The following table covers 6 crystals of space group R3m. The minimum direct gap, volume per atom and density given there were calculated in Quantum ESPRESSO 7.5 with PBE.

| crystal | minimum direct gap (eV) | volume per atom (Å³) | density (g/cm³) |
|---|---|---|---|
| Mg2PBr | 0.4 | 28.370 | 2.33 |
| Mg5Te2S3 | 1.3 | 27.239 | 2.88 |
| SnPbO2 | 1.3 | 19.119 | 7.77 |
| AlAgO2 | 1.6 | 11.140 | 6.22 |
| Si6GeSn | 0.3 | 22.468 | 3.32 |
| Al4GaN5 | 3.0 | 10.902 | 3.77 |

There is a general tendency for the volume per atom to be smaller where the minimum direct gap is larger. An exception can be seen in Mg2PBr, whose minimum direct gap (0.4 eV) is larger than that of Si6GeSn (0.3 eV), while its volume per atom (28.370 Å³) is larger than that of Si6GeSn (22.468 Å³). Of the crystals in the table, Mg2PBr has the largest volume per atom, at 28.370 Å³, and Al4GaN5 has the smallest volume per atom, at 10.902 Å³.